## Summary of lattice parameter c, band gap and effective hole mass for crystals of space group R3

This memo covers 8 crystals of space group R3. Their lattice parameter c, band gap and effective hole mass were calculated with VASP using PW91, and the results are tabulated below.

| crystal | c (Å) | band gap (eV) | hole mass (mₑ) |
|---|---|---|---|
| Li2TaNbSe6 | 17.61 | 0.392 | 0.5 |
| LiTaNbHO6 | 14.27 | 2.892 | 1.7 |
| LaLuYScO6 | 17.13 | 4.062 | 1.4 |
| NaLiTaNbO6 | 13.92 | 3.201 | 2.9 |
| Sc2GaInO6 | 14.33 | 3.084 | 1.8 |
| Li2TaNbO6 | 14.01 | 3.368 | 2.2 |
| Li2TaNbS6 | 16.97 | 0.848 | 0.8 |
| AlGa2InS6 | 17.03 | 0.702 | 0.7 |

There is a general tendency for the effective hole mass to be larger where the band gap is larger. Compare LaLuYScO6 with NaLiTaNbO6: band gap 4.062 eV against 3.201 eV, effective hole mass 1.4 mₑ against 2.9 mₑ. Here the larger band gap comes with a smaller effective hole mass, contrary to the tendency. The 5 crystals that contain oxygen have a mean band gap of 3.321 eV, against 0.647 eV for the remainder. Down one group of the periodic table, the band gap drops step by step: Li2TaNbO6 3.368 eV, Li2TaNbS6 0.848 eV, Li2TaNbSe6 0.392 eV. The band gap ranges from 0.392 eV for Li2TaNbSe6 to 4.062 eV for LaLuYScO6.